Calculations with PBEsol in the unnamed plane-wave code gave the elastic constant C12, band gap and elastic constant C11 shown below for 7 crystals that contain sulfur.

```
crystal,structure,C12 (GPa),band gap (eV),C11 (GPa)
BaS,rock salt,17.70,2.0,104.23
Ba3SeS2,P-3m1,24.71,1.9,75.44
Mg2Cd3S5,I-4m2,37.37,1.8,90.29
Al2CuAsS2,I-4m2,39.49,0.9,147.76
InAgS2,R-3m,62.58,0.0,132.16
HfSiS,P4/nmm,94.49,0.0,266.06
Ni3S4,Fd-3m,100.82,0.0,207.41
```

Crystals with a higher elastic constant C12 mostly have a smaller band gap.